# Densities of states near the Fermi level for a set of crystals of space group I4/mmm

For 15 crystals of space group I4/mmm, the densities of states near the Fermi level were calculated with PBE in GPAW 26.7.0 and collected in the table below. The crystal structures had been relaxed with PBEsol before these calculations. The mean atomic mass was worked out from the formula and was not part of the computed results.

```
crystal   DOS within 0.2 eV of the Fermi level (states/eV per atom)  mean atomic mass (u)
WSi2                                                           0.08                 80.00
BaIr2B2                                                        0.25                108.68
HfAuGe                                                         0.27                149.36
Hf2TiCN2                                                       0.27                 74.15
GaHg3                                                          0.32                167.87
InHg3                                                          0.32                179.15
AlHg3                                                          0.34                157.19
Hf2WC3                                                         0.34                 96.14
Hf2Ag                                                          0.41                154.95
In                                                             0.44                114.82
Al2In                                                          0.45                 56.26
HfGa2Co2                                                       0.52                 87.16
LuPt2Si2                                                       0.54                124.26
Fe2Pd                                                          0.80                 72.70
Ce2SbO2                                                        1.98                 86.80
```

In this set, the density of states near the Fermi level did not follow the mean atomic mass in any clear way. The density of states near the Fermi level ranged from 0.08 states/eV per atom for WSi2 to 1.98 states/eV per atom for Ce2SbO2. The mean atomic mass was about the same for HfGa2Co2 (87.16 u) and Ce2SbO2 (86.80 u), while the density of states near the Fermi level was not: 0.52 states/eV per atom for HfGa2Co2, 1.98 states/eV per atom for Ce2SbO2.